# Density, volume per atom and effective hole mass across crystals that contain germanium

Here are 6 crystals that contain germanium, each with its density, volume per atom and effective hole mass. The numbers come from calculations with PBE+D3(BJ), run in VASP.

```
crystal           density (g/cm³)  volume per atom (Å³)  hole mass (mₑ)
GeSeS (Ima2)                 3.78                26.863           1.782
GePbBr6 (P312)               4.54                34.746           2.301
GeSnSeS3 (P3m1)              4.70                21.602           0.629
Mg2GeSnN4 (Pc)               4.74                12.951           0.523
ZrGePb2O6 (Pmm2)             8.12                13.780           0.535
PbGeO3 (Cmcm)                8.78                12.401           1.212
```

There is a clear tendency here. The effective hole mass is usually larger when the volume per atom is larger. Compare ZrGePb2O6 with PbGeO3. The volume per atom is 13.780 Å³ for ZrGePb2O6 and 12.401 Å³ for PbGeO3. The effective hole mass is 0.535 mₑ for ZrGePb2O6 and 1.212 mₑ for PbGeO3. So ZrGePb2O6 has the larger volume per atom but the smaller effective hole mass. GePbBr6 has the largest effective hole mass in the table. The smallest belongs to Mg2GeSnN4.